## Crystals that contain oxygen: maximum zone-centre phonon frequency without LO shift, minimum optical phonon frequency and mean nearest-neighbour distance

We calculated the maximum zone-centre phonon frequency without LO shift, minimum optical phonon frequency and mean nearest-neighbour distance of 10 crystals that contain oxygen. The method was MACE-MPA-0+D3(BJ), and the program was MACE. Unlike the other columns, the mean atomic mass is not computed. It is fixed by the composition.

```
crystal	max. phonon at Γ, no LO shift (cm⁻¹)	min. optical phonon at Γ (cm⁻¹)	mean atomic mass (u)	mean nearest-neighbour distance (Å)
NbI2O (C2)	430.60	47.2	91	2.3701
ScTaPb2O6 (P4/mmm)	753.69	-128.8	74	2.1536
NaBiO3 (R3c)	670.86	120.2	56	2.1436
LaLuNb2O8 (C2)	788.68	103.2	52	1.9808
Zr2SiPbO8 (I-4)	767.43	51.7	45	1.9189
Zr2HfSiO8 (C222)	813.34	68.0	43	1.9271
MgZn6O7 (C2/m)	519.21	121.7	38	2.1346
SrTiO3 (cubic perovskite)	520.45	-72.8	37	2.1210
MgTiO3 (R3c)	802.34	234.1	24	1.8927
ScAlO3 (R3m)	691.03	114.2	24	1.9609
```

In this table, the mean nearest-neighbour distance mostly falls as the maximum zone-centre phonon frequency without LO shift rises. A few crystals may depart from this. An example against the trend is ScTaPb2O6. Its maximum zone-centre phonon frequency without LO shift of 753.69 cm⁻¹ exceeds the 520.45 cm⁻¹ of SrTiO3. Its mean nearest-neighbour distance of 2.1536 Å is nonetheless larger than that of SrTiO3, which is 2.1210 Å. The mean nearest-neighbour distance of NbI2O is the largest in this set, at 2.3701 Å. At the other end, MgTiO3 has a mean nearest-neighbour distance of 1.8927 Å. The phonon frequencies below follow the usual convention. Imaginary frequencies are written with a negative sign. Any such frequency indicates that the structure is unstable in this form.